Listed below are 6 crystals of space group Fm-3m that contain niobium with their band gap, elastic constant C44, shear modulus and Debye temperature. All values were calculated with PBE in GPAW.

```
crystal,band gap (eV),C44 (GPa),shear modulus (GPa),elastic Debye temperature (K)
Ba2TiNbO6,0.000,100.33,98.4,549
Cs2TaNbO6,1.595,112.36,114.3,534
Ba2YNbO6,3.002,67.72,78.5,483
Mg7Nb,0.000,47.86,29.5,404
Ba2NbBiO6,2.221,37.22,52.8,365
Ba2LaNbO6,3.081,23.66,41.1,343
```

The Debye temperature ranges from 343 K for Ba2LaNbO6 to 549 K for Ba2TiNbO6. The elastic constant C44 and the Debye temperature broadly rise together: the crystals with a higher elastic constant C44 mostly have a higher Debye temperature. An exception is seen with Cs2TaNbO6 and Ba2TiNbO6: Cs2TaNbO6 has the higher elastic constant C44 (112.36 GPa against 100.33 GPa), yet its Debye temperature (534 K) is lower than that of Ba2TiNbO6 (549 K).